Computed shear modulus and lattice parameter a of crystals of the Cu3Au type

PBE calculations with CP2K 2026.2 were performed for 12 crystals of the Cu3Au type, and the resulting shear modulus and lattice parameter a are given in the table.

```
crystal  shear modulus (GPa)  a (Å)
Cu3Ge                  37.79  3.749
Rh3Ru                 170.31  3.837
Pd3Ru                  85.89  3.914
GaPt3                  84.76  3.943
ZrIr3                 155.05  3.972
HgPd3                  33.33  4.059
Ti3Hg                  48.65  4.141
Cd3Pd                  23.72  4.266
ScIn3                  21.08  4.546
YZr3                   25.84  4.635
YIn3                   24.37  4.661
LaIn3                  27.01  4.812
```

The highest shear modulus is found for Rh3Ru (170.31 GPa), the lowest for ScIn3 (21.08 GPa). A broad inverse correlation between shear modulus and lattice parameter a is observed, with a higher shear modulus mostly going together with a smaller lattice parameter a.

An exception is provided by ZrIr3 and Cu3Ge: ZrIr3 has the higher shear modulus (155.05 GPa against 37.79 GPa), yet its lattice parameter a is larger (3.972 Å against 3.749 Å). A similar exception is presented by LaIn3 and Cd3Pd. For LaIn3, a higher shear modulus was calculated (27.01 GPa, compared with 23.72 GPa for Cd3Pd), but the lattice parameter a obtained for LaIn3 (4.812 Å) is larger than that of Cd3Pd, which amounts to 4.266 Å.